**Calculated effective electron mass, lattice parameter a and band gap of crystals of space group Fm-3m that contain chlorine**

This table collects the calculated effective electron mass, lattice parameter a and band gap of 10 crystals of space group Fm-3m that contain chlorine. All values come from PBE calculations carried out in VASP 6.6.1.

```
crystal     electron mass (mₑ)   a (Å)  band gap (eV)
Cs2AgSbCl6               0.354  10.833            1.4
Cs2CdHgCl6               0.180  10.735            0.5
Rb2TeCl6                 0.669  10.544            2.7
K2CuBiCl6                0.381  10.463            0.9
Na2YAuCl6                0.391  10.637            1.8
Cs2RbYCl6                0.444  11.559            5.0
YTl2AuCl6                0.486  10.699            2.1
Li6ZnCl8                 0.518  10.321            4.4
Cs2AgBiCl6               0.372  10.943            1.8
Cs2AgAsCl6               0.341  10.562            1.3
```

Of the crystals listed, Rb2TeCl6 has the largest effective electron mass (0.669 mₑ) and Cs2CdHgCl6 the smallest effective electron mass (0.180 mₑ). Where the band gap is larger, the effective electron mass is generally larger too. Cs2AgSbCl6 is an exception: its band gap is larger than that of K2CuBiCl6 (1.4 eV against 0.9 eV), yet its effective electron mass is smaller (0.354 mₑ against 0.381 mₑ). Another exception is found for Cs2RbYCl6 and Rb2TeCl6. Of the two, Cs2RbYCl6 has the larger band gap, at 5.0 eV against 2.7 eV, but its effective electron mass (0.444 mₑ) is smaller than that of Rb2TeCl6 (0.669 mₑ).